Electron affinity, minimum direct gap and ionisation energy in films that contain cadmium

This table covers 12 films that contain cadmium. It gives their electron affinity, minimum direct gap and ionisation energy, calculated with PBE0@PBE. The program was GPAW. The crystal structures were relaxed beforehand with a different method, PBE.

| crystal | crystal structure | film | electron affinity (eV) | minimum direct gap (eV) | ionisation energy (eV) |
|---|---|---|---|---|---|
| CaCdF4(100) | Pmmn | 7.8 Å | 2.52 | 6.684 | 9.2 |
| CdF2(111) | fluorite | 9.5 Å | 4.50 | 6.187 | 10.4 |
| Cd2As2O7(110) | C2/m | 11.1 Å | 4.72 | 4.577 | 9.0 |
| CdZnS2(11-20) | R3m | 8.0 Å | 3.50 | 3.671 | 7.2 |
| ZnCdSeS(11-20) | P3m1 | 8.2 Å | 3.55 | 3.524 | 7.1 |
| CdS(11-20) | wurtzite | 8.4 Å | 3.75 | 3.421 | 7.2 |
| Cd4SeS3(010) | Cm | 8.5 Å | 3.76 | 3.290 | 7.0 |
| ZnCd2SeS2(11-20) | P3m1 | 8.3 Å | 3.67 | 3.248 | 6.9 |
| Li2ZnCdP2(11-20) | R3m | 4.2 Å | 2.23 | 2.814 | 5.0 |
| CdTe(10-10) | wurtzite | 8.1 Å | 3.45 | 2.720 | 6.2 |
| ZrCdSeC(11-20) | P3m1 | 6.0 Å | 1.81 | 2.656 | 4.2 |
| Tl2CdSnTe4(100) | I-42m | 4.3 Å | 4.03 | 2.250 | 5.9 |

In most cases a higher ionisation energy goes with a larger minimum direct gap. This is a tendency, not a law. Compare CdF2(111) and CaCdF4(100). The ionisation energy of CdF2(111) is higher: 10.4 eV against 9.2 eV. But its minimum direct gap is smaller: 6.187 eV against 6.684 eV. CaCdF4(100) has the largest minimum direct gap in the table, 6.684 eV. Tl2CdSnTe4(100) has the smallest minimum direct gap, 2.250 eV.